Phonon-limited electron mobility at 300 K, Young's modulus, phonon-limited hole mobility at 300 K and bulk modulus of crystals of space group P3m1

For 15 crystals of space group P3m1, the table gives phonon-limited electron mobility at 300 K, Young's modulus, phonon-limited hole mobility at 300 K and bulk modulus. The values come from PBEsol calculations run in Quantum ESPRESSO. The mobility also draws on other calculations: HSE06 bands from VASP, and GGA electron–phonon couplings from Quantum ESPRESSO.

\begin{tabular}{lrrrr}
\hline
crystal & electron mobility at 300 K (cm²/(V s)) & Young's modulus (GPa) & hole mobility at 300 K (cm²/(V s)) & bulk modulus (GPa) \\
\hline
AlAgS2 & 60.3 & 94 & 12.36 & 88 \\
MgCdS2 & 252.4 & 47 & 17.34 & 60 \\
MgZnSeS & 304.3 & 57 & 22.41 & 60 \\
Al2InN3 & 788.0 & 219 & 26.28 & 174 \\
Ga2InN3 & 1951.2 & 205 & 47.91 & 165 \\
ZnCdSeS & 520.2 & 58 & 48.63 & 63 \\
AlGa2N3 & 1324.9 & 276 & 58.61 & 193 \\
ScAlGaN3 & 220.7 & 359 & 100.18 & 233 \\
BaAlSiH & 124.0 & 99 & 104.62 & 54 \\
YScN2 & 75.2 & 136 & 113.76 & 141 \\
Al3AsP2 & 496.6 & 112 & 147.65 & 82 \\
AlBPN & 349.3 & 282 & 185.02 & 171 \\
ZnBeTeSe & 792.8 & 86 & 215.66 & 63 \\
AlBAs2 & 479.7 & 147 & 552.89 & 91 \\
B3BiAs2 & 564.7 & 225 & 1770.83 & 114 \\
\hline
\end{tabular}

- At the top of the range in Young's modulus stands ScAlGaN3 with 359 GPa. At the bottom stands MgCdS2 with 47 GPa.
- Crystals with a higher Young's modulus mostly have a higher bulk modulus as well.
- BaAlSiH and ZnCdSeS go against this: BaAlSiH has the higher Young's modulus of the two (99 GPa against 58 GPa), yet its bulk modulus is lower, 54 GPa against 63 GPa.
- The tendency also fails for B3BiAs2 and Ga2InN3. Although B3BiAs2 has the higher Young's modulus of the two (225 GPa versus 205 GPa), its bulk modulus is lower: 114 GPa against 165 GPa.
- For the 3 entries that contain gallium, the mean Young's modulus comes to 280 GPa, while the rest come to 130 GPa.

These results say nothing about whether every crystal here can be made. Some are known only on paper.